Calculated band gap and effective electron mass for crystals that contain tantalum

This record gives calculated band gap and effective electron mass for 9 crystals that contain tantalum. The calculations were run in SIESTA with RPBE. The crystal structures had been relaxed with PBEsol beforehand.

```
crystal,structure,band gap (eV),electron mass (mₑ)
LaYTa2O8,C2,4.056,1.380
Ta2Zn2O7,Fd-3m,2.109,0.317
LuYTa2O8,C2,4.083,1.481
NaLiTaNbO6,R3,3.152,1.217
Li2TaSbO6,R3,3.101,0.697
TaV2SbO10,P4,1.494,1.201
LaMg2TaO6,R-3,4.371,1.561
Na2TaNbO6,R3,2.584,0.620
TaNbAl2S8,C2,1.484,0.768
```

A larger effective electron mass mostly went together with a larger band gap. TaV2SbO10 and Li2TaSbO6 went against this trend. TaV2SbO10 had the larger effective electron mass of the two (1.201 mₑ against 0.697 mₑ), yet its band gap was smaller: 1.494 eV against 3.101 eV.